The following table gives the effective electron mass and band gap for 9 crystals of space group R-3m. These values come from WC calculations carried out in SIESTA. The geometries entering these calculations had been relaxed with PBEsol. No calculation enters the mean atomic mass, which is fixed by the chemical formula.

```
crystal	electron mass (mₑ)	mean atomic mass (u)	band gap (eV)
Ba3Mn2O8	1.633	50	0.96
NiO	0.935	37	0.82
CuScO2	0.662	35	2.28
PtSn3Se2S6	0.634	75	0.53
PtSn3Se8	0.503	99	0.33
BaSr3F8	0.495	46	6.89
ScGaN2	0.492	36	1.37
Sc3InN4	0.405	38	0.59
GaInN2	0.283	53	0.42
```

Crystals with a higher mean atomic mass tend to have a smaller band gap. The trend does not hold for Ba3Mn2O8 and Sc3InN4. Although the mean atomic mass of Ba3Mn2O8 is higher (50 u compared with 38 u), its band gap is larger, at 0.96 eV against 0.59 eV. A further exception involves BaSr3F8 and NiO: BaSr3F8 has the higher mean atomic mass (46 u against 37 u for NiO), while its band gap (6.89 eV) is larger than that of NiO (0.82 eV). Of the crystals in the table, BaSr3F8 has the largest band gap (6.89 eV) and PtSn3Se8 the smallest band gap (0.33 eV). Calculations with WC usually underestimate band gaps relative to measurement.